**Density of states near the Fermi level and mean nearest-neighbour distance in crystals that contain tantalum, calculated values**

We tabulate the density of states near the Fermi level and mean nearest-neighbour distance for 8 crystals that contain tantalum. Every entry was calculated. The method is PBE, and the program is SIESTA 5.4.2.

```
crystal    structure  DOS within 0.2 eV of the Fermi level (states/eV per atom)  mean nearest-neighbour distance (Å)
Ta2Sn       P6_3/mmc                                                        0.8                                2.815
TaSi       CsCl type                                                        0.8                                2.731
TaAl2Ni        I-4m2                                                        0.8                                2.695
TaBe2    cubic Laves                                                        0.6                                2.439
TaMo7           C2/m                                                        0.6                                2.743
TaWMoP3         Amm2                                                        0.4                                2.487
TaNbN           P3m1                                                        0.4                                2.176
Hf2TaC3        P-3m1                                                        0.2                                2.283
```

Crystals with a larger mean nearest-neighbour distance mostly have a higher density of states near the Fermi level as well. This is a tendency, not a strict rule. Compare TaMo7 with TaAl2Ni. The mean nearest-neighbour distance is larger for TaMo7, at 2.743 Å against 2.695 Å. The density of states near the Fermi level of TaMo7, 0.6 states/eV per atom, is nevertheless lower than that of TaAl2Ni, 0.8 states/eV per atom. The largest mean nearest-neighbour distance belongs to Ta2Sn, with 2.815 Å. The smallest belongs to TaNbN, with 2.176 Å.